Calculated values of density of states near the Fermi level and work function across films with (010) faces that contain nickel

Using PBEsol as implemented in GPAW, we computed the density of states near the Fermi level and work function of 10 films with (010) faces that contain nickel. The table below summarizes these values.

```
crystal,crystal structure,film,DOS within 0.2 eV of the Fermi level (states/eV per atom),work function (eV)
Al3Ni2Cu(010),Cmmm,6.1 Å,0.48,4.71
ZrHf2Ni3(010),–,"15 Å, Zr at the surface",0.74,3.63
Ni2Pd3PtSi3(010),Amm2,5.3 Å,0.37,4.74
NiPdSiGe(010),P2_1/m,6.9 Å,0.42,4.62
HfNi(010),–,"15 Å, Hf at the surface",0.74,3.94
ZrTiNiSi3(010),Amm2,3.7 Å,1.11,4.27
FeNiB2(010),Amm2,8.6 Å,0.57,4.80
Ti5Co2Ni3(010),–,"10 Å, Co at the surface",1.08,4.35
NiAs2(010),Pnnm,14.4 Å,0.42,4.88
TiNiSi(010),Pnma,3.6 Å,0.89,4.53
```

The largest work function in the table belongs to NiAs2(010) (4.88 eV), and the smallest belongs to ZrHf2Ni3(010) (3.63 eV). In general, the density of states near the Fermi level is lower where the work function is larger, although the trend is not strict. Compare FeNiB2(010) with NiPdSiGe(010). The work function is larger for FeNiB2(010) (4.80 eV against 4.62 eV), but the density of states near the Fermi level of FeNiB2(010) is higher (0.57 states/eV per atom against 0.42 states/eV per atom).